**Calculated formation energy and Young's modulus of crystals that contain barium**

The following table contains calculated values of the formation energy and Young's modulus for 9 crystals that contain barium. The calculations were performed in ABINIT with PBE. The values of mean atomic mass were taken from the formulas and are not outputs of the calculations.

```
crystal	structure	mean atomic mass (u)	formation energy (eV/atom)	Young's modulus (GPa)
CsBaI3	cubic perovskite	130.2	-1.800	11.8
BaS	rock salt	84.7	-2.114	61.4
BaSi2	P4_332	64.5	-0.376	82.6
BaSnO3	cubic perovskite	60.8	-2.134	217.4
BaMgS2	R-3m	56.4	-1.628	59.4
BaSrSi4	C222_1	56.2	-0.372	82.2
BaTiO3	cubic perovskite	46.6	-3.089	263.8
BaCaZr2O6	Fm-3m	45.6	-3.165	222.2
BaCaRe2H18	P-3m1	25.8	-0.250	30.4
```

The data indicate that Young's modulus and formation energy tend to move in opposite directions. A higher Young's modulus is mostly accompanied by a lower formation energy. This does not hold for BaSrSi4 and CsBaI3. The Young's modulus is 82.2 GPa for BaSrSi4 and 11.8 GPa for CsBaI3, whereas the formation energy is −0.372 eV/atom for BaSrSi4 and −1.800 eV/atom for CsBaI3, so that the formation energy of BaSrSi4 is higher. A mean Young's modulus of 234.5 GPa is obtained for the 3 crystals that contain oxygen, against 54.6 GPa for all others. The highest Young's modulus in the table belongs to BaTiO3 (263.8 GPa). The lowest belongs to CsBaI3 (11.8 GPa).